Below are 16 crystals of three elements. Their elastic constant C33 and bulk modulus come from PET-OMAD-S calculations carried out in UPET 0.3.1.

\begin{tabular}{lrr}
\hline
crystal & C33 (GPa) & bulk modulus (GPa) \\
\hline
In2TeC (R-3m) & 122.32 & 80.2 \\
TlCuTe2 (I-42d) & 57.33 & 44.8 \\
BaTaS3 (P6\_3/mmc) & 135.05 & 51.8 \\
Al4InP5 (R3m) & 150.83 & 78.5 \\
KMgP (P4/nmm) & 44.48 & 30.4 \\
Zr3Si3N8 (P-6) & 306.55 & 116.4 \\
Ta2VN3 (P-6) & 633.64 & 292.0 \\
Al3InP4 (R3m) & 148.23 & 77.7 \\
LuCuS2 (P3m1) & 132.64 & 78.2 \\
MoSi4C5 (P3m1) & 481.62 & 214.2 \\
Al3InAg4 (P-6m2) & 135.78 & 90.1 \\
PdMoGe (P-62m) & 278.42 & 207.8 \\
Hf3AlB8 (P6/mmm) & 350.40 & 228.1 \\
Mg3TiB8 (P6/mmm) & 321.76 & 174.2 \\
CsScSe2 (R-3m) & 91.15 & 41.8 \\
CaHgO2 (R-3m) & 256.95 & 74.2 \\
\hline
\end{tabular}

Comparing any two crystals, the one with the higher bulk modulus usually has the higher elastic constant C33 too. For In2TeC and CaHgO2, the bulk modulus is 80.2 GPa and 74.2 GPa, and the elastic constant C33 is 122.32 GPa and 256.95 GPa. Here the crystal with the higher bulk modulus has the lower elastic constant C33, against the tendency. Of all entries, Ta2VN3 has the highest bulk modulus (292.0 GPa) and KMgP has the lowest (30.4 GPa).